This page gives calculated volume per atom and density for 15 crystals that contain antimony. The calculations were done in UPET at the PET-OMat-S level. Unlike the other columns, the mean atomic mass needs no calculation beyond the formula. These results don't settle whether each crystal can be made. Some of them have only ever existed on paper.

| crystal | structure | mean atomic mass (u) | volume per atom (Å³) | density (g/cm³) |
|---|---|---|---|---|
| AlAgSb4O12 | P2/m | 45 | 12.31 | 6.099 |
| GaSb2N3 | Cm | 59 | 17.06 | 5.763 |
| Al2GaSbAs2 | I-4m2 | 66 | 25.79 | 4.242 |
| AlGa4Sb3P2 | R3m | 73 | 26.37 | 4.617 |
| AlGa2Sb2P | I-4m2 | 73 | 26.88 | 4.539 |
| In2B3Sb4P | R3m | 78 | 22.60 | 5.733 |
| AlGa6Sb3As4 | R3m | 79 | 26.36 | 4.996 |
| TiGeSb | P4/nmm | 81 | 19.12 | 7.014 |
| MnCoSb2As2 | Pm | 85 | 18.12 | 7.747 |
| BaMg2Sb2 | P4/nmm | 86 | 30.79 | 4.633 |
| GeSb2Te2S2 | I-4m2 | 91 | 27.06 | 5.571 |
| ZrGeSb | P4/nmm | 95 | 21.37 | 7.397 |
| NiSnSb2 | R3m | 105 | 28.82 | 6.063 |
| In2SbAs | P3m1 | 107 | 33.13 | 5.342 |
| AlIn5Sb6 | Cm | 111 | 35.44 | 5.200 |

The largest volume per atom in the table belongs to AlIn5Sb6 (35.44 Å³), the smallest volume per atom to AlAgSb4O12 (12.31 Å³). There is a rough trend that the volume per atom is larger where the mean atomic mass is higher. ZrGeSb and AlGa2Sb2P go the other way. Although the mean atomic mass of ZrGeSb (95 u) is higher than that of AlGa2Sb2P (73 u), the volume per atom of ZrGeSb (21.37 Å³) is smaller than that of AlGa2Sb2P (26.88 Å³). Looking at the 3 crystals that contain indium, their volume per atom averages 30.39 Å³. The other crystals average 23.34 Å³. With a mean atomic mass of 85 u for MnCoSb2As2 and 86 u for BaMg2Sb2, the two are almost equal there, yet the volume per atom is 18.12 Å³ against 30.79 Å³.